This report covers 7 crystals that contain tantalum. For each of them I calculated the maximum zone-centre phonon frequency without LO shift, elastic constant C33 and transverse speed of sound with PET-OMAD-S in UPET, and the table gives the values.

| crystal | structure | max. phonon at Γ, no LO shift (cm⁻¹) | C33 (GPa) | transverse speed of sound (km/s) |
|---|---|---|---|---|
| HfTaV2N4 | P3m1 | 692.7 | 559 | 3.738 |
| Ta3NbC4 | I4/mmm | 628.7 | 632 | 3.392 |
| TaAl7Rh3W | P312 | 379.4 | 287 | 2.881 |
| Ta3B2 | P4/mbm | 590.1 | 418 | 3.296 |
| TaNbCN | P31m | 659.6 | 664 | 3.779 |
| YTaO4 | I4_1/amd | 914.7 | 252 | 2.550 |
| Ta2Al3C4 | P6_3/mmc | 859.0 | 356 | 4.208 |

Among these results, TaAl7Rh3W has the lowest maximum zone-centre phonon frequency without LO shift (379.4 cm⁻¹) and YTaO4 the highest maximum zone-centre phonon frequency without LO shift (914.7 cm⁻¹). I looked for a trend between elastic constant C33 and maximum zone-centre phonon frequency without LO shift but found none that is clear in these data.